# Calculated change in volume per atom and substitution energy of point defects in crystals that contain gallium

Calculated values of change in volume per atom and substitution energy follow for 11 point defects in crystals that contain gallium. Method: MACE-MPA-0+D3(BJ). Program: MACE 0.3.16.

| crystal | crystal structure | defect | change in volume (%) | substitution energy (eV) |
|---|---|---|---|---|
| Ca2Ga2O5 | Ima2 | P-doped, cell of 36 atoms | 6.6 | 6.5 |
| Al2GaInO6 | R3 | Pb-doped, cell of 40 atoms | 3.7 | 6.7 |
| GaAlAs2 | P3m1 | Hg-doped, cell of 36 atoms | 1.3 | 1.5 |
| YGa4InN6 | P3m1 | C-doped, cell of 36 atoms | 0.6 | 2.1 |
| GaIn7As8 | Pmm2 | Se-doped, cell of 32 atoms | 0.5 | -0.1 |
| GaIn5As2N4 | P31m | Se-doped, cell of 36 atoms | 0.3 | -0.4 |
| Ga4TeSe3 | P3m1 | As-doped, +2.4% biaxial strain in the (0001) plane, cell of 32 atoms | -0.3 | 1.2 |
| Ga3InSe4 | P3m1 | Zn-doped, cell of 32 atoms | -0.5 | 0.2 |
| Ga4In2AsP5 | Cm | Hf-doped, cell of 24 atoms | -0.8 | -0.2 |
| GaN | zinc blende | Si-doped, cell of 54 atoms | -0.9 | -1.3 |
| Ga4SbAsP2 | P3m1 | Se-doped, cell of 32 atoms | -1.2 | -0.9 |

P-doped Ca2Ga2O5 has the largest change in volume per atom in the table, at 6.6 %, and Se-doped Ga4SbAsP2 the smallest, at -1.2 %. Crystals with a larger change in volume per atom mostly have a higher substitution energy as well. Se-doped GaIn7As8 goes against this. Its change in volume per atom is larger than that of As-doped Ga4TeSe3 (0.5 % against -0.3 %), yet its substitution energy is lower (-0.1 eV against 1.2 eV).